For 10 films with (111) faces, we calculated the net spin moment per atom and density of states near the Fermi level with PBE, using FLEUR MaX-R8.1. The results are collected in the table that follows. These calculations start from structures that had already been relaxed, using PBEsol rather than the method applied here.

| crystal | crystal structure | film | net moment per atom (μB) | DOS within 0.2 eV of the Fermi level (states/eV per atom) |
|---|---|---|---|---|
| Pt3Ru2Sn4(111) | – | 11 Å, Ru at the surface | 0.19 | 0.911 |
| Co2Ni3(111) | – | 10 Å, Co at the surface | 1.07 | 1.266 |
| FePd3(111) | Cu3Au type | 8.8 Å | 1.05 | 0.816 |
| CuRu3(111) | Cu3Au type | 4.3 Å | 0.21 | 1.429 |
| GdPt3(111) | Cu3Au type | 4.7 Å | 1.76 | 1.057 |
| La2MnGa6(111) | – | 10 Å, Ga at the surface | 0.23 | 0.601 |
| Co3Mo(111) | Cu3Au type | 8.2 Å | 0.34 | 1.153 |
| Ni(111) | fcc | 4.0 Å | 0.70 | 1.806 |
| La2MnGa3Cd3(111) | – | 10 Å, Cd at the surface | 0.32 | 0.973 |
| TiCo3(111) | Cu3Au type | 8.2 Å | 0.72 | 1.030 |

The net spin moment per atom does not appear to follow the density of states near the Fermi level in any clear way for this set of crystals.